## The bulk modulus and Poisson's ratio of crystals that contain sulfur

The table below lists the bulk modulus and Poisson's ratio of 19 crystals that contain sulfur, all calculated with Stillinger-Weber in LAMMPS 22 Jul 2025.

| crystal | bulk modulus (GPa) | Poisson's ratio |
|---|---|---|
| Cd5HgTe5S (Cm) | 45.15 | 0.2989 |
| Cd6Te4SeS (Cm) | 46.48 | 0.2846 |
| Cd3HgTe3S (Imm2) | 46.63 | 0.3021 |
| Hg4TeSe2S (Pm) | 52.03 | 0.3444 |
| Cd3HgTeSe2S (Cm) | 52.26 | 0.2839 |
| Cd3Hg3Se5S (P3m1) | 54.16 | 0.2957 |
| Hg4Se3S (P-43m) | 55.27 | 0.3387 |
| Zn2Hg2Te3S (Pm) | 56.51 | 0.3614 |
| Cd2SeS (I-42d) | 57.18 | 0.2398 |
| Zn2Cd5Se6S (R3m) | 58.40 | 0.2715 |
| Cd2Hg2SeS3 (Pmm2) | 61.36 | 0.2902 |
| Zn3Hg2Se4S (R3m) | 64.36 | 0.3238 |
| ZnHg5SeS5 (P2) | 65.63 | 0.3479 |
| ZnCd2HgS4 (Pc) | 65.83 | 0.2893 |
| Zn4Cd6TeSe3S6 (P1) | 67.45 | 0.2817 |
| ZnCd2Hg2S5 (Imm2) | 68.75 | 0.3148 |
| Zn2Cd2SeS3 (Fmm2) | 69.01 | 0.2818 |
| Zn2CdHgS4 (P1) | 75.20 | 0.3305 |
| Zn4Te3S (Cc) | 75.33 | 0.3331 |

The bulk modulus and the Poisson's ratio do not appear to be related in any systematic way here. Of all the entries, Zn2Hg2Te3S reaches the highest Poisson's ratio (0.3614), while Cd2SeS has the lowest Poisson's ratio (0.2398). Averaged over the 13 crystals that contain cadmium, the Poisson's ratio is 0.2896. For the remaining crystals it is 0.3416.